## A table of formation energy, minimum direct gap, density and mean nearest-neighbour distance for crystals that contain silver

What follows is a table of 9 crystals that contain silver together with their formation energy, minimum direct gap, density and mean nearest-neighbour distance. The values are not measured but calculated, using r2SCAN as implemented in VASP.

| crystal | formation energy (eV/atom) | minimum direct gap (eV) | density (g/cm³) | mean nearest-neighbour distance (Å) |
|---|---|---|---|---|
| AgHgAsS3 (Cc) | -0.20 | 1.57 | 5.849 | 2.3435 |
| K2TaAgS4 (Fddd) | -1.21 | 2.77 | 3.663 | 2.5883 |
| Ag3NO4 (P-43n) | -0.07 | 0.34 | 6.668 | 1.7553 |
| Ag2PdO2 (Immm) | -0.35 | 1.10 | 8.622 | 2.1395 |
| AgBiI4 (Imma) | -0.59 | 1.53 | 5.666 | 3.0580 |
| ScTlAg2S4 (I-4) | -0.75 | 1.23 | 4.946 | 2.4949 |
| AlAgPt2F12 (P-1) | -2.05 | 1.66 | 5.978 | 1.8954 |
| VAg3Se4 (I-43m) | -0.25 | 0.18 | 6.750 | 2.5194 |
| Ag2HgI4 (P-42m) | -0.47 | 1.40 | 5.709 | 2.8409 |

A tendency can be seen between the two properties, in that a larger minimum direct gap usually comes with a lower formation energy. Compare AgHgAsS3 and ScTlAg2S4. Although the minimum direct gap of AgHgAsS3 is larger (1.57 eV against 1.23 eV), its formation energy (-0.20 eV/atom) is higher than the -0.75 eV/atom of ScTlAg2S4. The largest minimum direct gap in the table belongs to K2TaAgS4 and the smallest to VAg3Se4, the two values being 2.77 eV and 0.18 eV.